This table summarizes density of states near the Fermi level and Fermi velocity of 11 crystals with the bcc structure, as computed at the LDA (VWN) level with FLEUR. Geometry relaxation had been carried out with PBEsol before these calculations.

```
crystal	DOS within 0.2 eV of the Fermi level (states/eV per atom)	mean Fermi velocity (×10⁵ m/s)
Ni	1.86	2.554
Ca	1.48	2.703
Sr	1.08	2.941
Co	1.58	2.966
Ba	1.23	3.926
Fe	0.99	4.129
Pt	0.97	6.741
Rb	0.90	7.213
Mo	0.63	7.953
Na	0.46	10.707
Ag	0.28	13.749
```

The highest Fermi velocity in the table belongs to Ag (13.749 ×10⁵ m/s), the lowest to Ni (2.554 ×10⁵ m/s). A higher density of states near the Fermi level mostly goes with a lower Fermi velocity, though not in every case. An exception is Co, whose density of states near the Fermi level of 1.58 states/eV per atom exceeds that of Ca (1.48 states/eV per atom), yet whose Fermi velocity (2.966 ×10⁵ m/s) is higher than that of Ca (2.703 ×10⁵ m/s).